The table below lists the Debye temperature, mean nearest-neighbour distance and longitudinal speed of sound of 7 elemental crystals, calculated with RPBE in the unnamed plane-wave code.

```
crystal       elastic Debye temperature (K)  mean nearest-neighbour distance (Å)  longitudinal speed of sound (km/s)
Si (diamond)                          629.9                                2.383                               8.661
Ni (fcc)                              478.4                                2.513                               5.878
Co (fcc)                              484.6                                2.513                               5.971
Cu (fcc)                              339.9                                2.596                               4.698
Ru (fcc)                              535.0                                2.707                               6.686
Pd (fcc)                              249.0                                2.815                               4.219
Au (fcc)                              120.9                                2.968                               2.838
```

Si shows the highest longitudinal speed of sound in the set, 8.661 km/s, while the lowest longitudinal speed of sound, 2.838 km/s, is found for Au. Ranked by longitudinal speed of sound, the crystals fall in precisely the order they take when ranked by Debye temperature.